# Crystals that contain lead and their calculated minimum direct gap and volume per atom

The following table holds calculated values. It gives the minimum direct gap and volume per atom for 12 crystals that contain lead. The calculations used PBEsol in VASP 6.6.1.

| crystal | structure | minimum direct gap (eV) | volume per atom (Å³) |
|---|---|---|---|
| Ir2Pb2O7 | Fd-3m | 0.5 | 12.299 |
| GePb4Te5 | R-3m | 0.5 | 31.787 |
| Cs2Pb2H3Br3 | Pmm2 | 1.0 | 33.771 |
| PbTe | zinc blende | 1.1 | 46.744 |
| Li2TiPbO4 | I-4m2 | 1.3 | 12.272 |
| Zr2GePbO6 | P4/mmm | 1.8 | 13.954 |
| RbPb2I5 | I4/mcm | 1.9 | 37.980 |
| ZrTiSnPbO6 | Imm2 | 2.1 | 13.361 |
| La2PbS4 | I-42d | 2.2 | 23.284 |
| SrHfTiPbO6 | Pmmm | 2.4 | 12.867 |
| Ta2Pb3O8 | C2 | 3.0 | 14.953 |
| K4PbI6 | Pbam | 3.1 | 40.556 |

No clear link between the volume per atom and the minimum direct gap appears in this table. PbTe has the largest volume per atom in the table, at 46.744 Å³. Li2TiPbO4 has the smallest, at 12.272 Å³.